### Computed formation energy, electron–phonon coupling constant, electron mean free path at 300 K and phonon-limited resistivity at 300 K for a set of crystals of space group P4/mmm

For 12 crystals of space group P4/mmm, the formation energy, electron–phonon coupling constant, electron mean free path at 300 K and phonon-limited resistivity at 300 K were calculated with r2SCAN. The program used was the unnamed code. The table below shows the results.

```
crystal	formation energy (eV/atom)	electron–phonon coupling λ	electron mean free path at 300 K (nm)	resistivity from phonons at 300 K (μΩ cm)
BaNaNb2O6	-2.9333	0.22	13.6	16.6
ScZrN2	-2.1191	0.42	10.5	10.9
Al4CuRh5	-0.9520	0.14	26.1	8.3
TaAlIr2	-0.9007	0.71	18.4	8.5
InAuPd2	-0.4811	0.14	24.6	10.3
In2Pd	-0.4249	0.44	10.4	11.0
Ti5Al4Cu	-0.3822	0.33	5.4	24.2
Ti2AlMo	-0.3707	0.47	5.3	27.4
Al3Co2Ag	-0.3593	0.22	15.4	13.6
ZrVB2	-0.2888	0.39	9.1	11.0
InNiAu2	-0.0699	0.45	5.6	18.5
CuW	0.3956	0.73	5.0	15.4
```

The table shows a tendency for the formation energy to decrease as the electron mean free path at 300 K increases. Some crystals do not fit this tendency. Compare InAuPd2 and BaNaNb2O6. InAuPd2 has the longer electron mean free path at 300 K, 24.6 nm against 13.6 nm. Its formation energy, however, is higher: −0.4811 eV/atom against −2.9333 eV/atom. Compare ScZrN2 and In2Pd. Their electron mean free paths at 300 K are close, 10.5 nm against 10.4 nm. Their formation energies are not: −2.1191 eV/atom against −0.4249 eV/atom.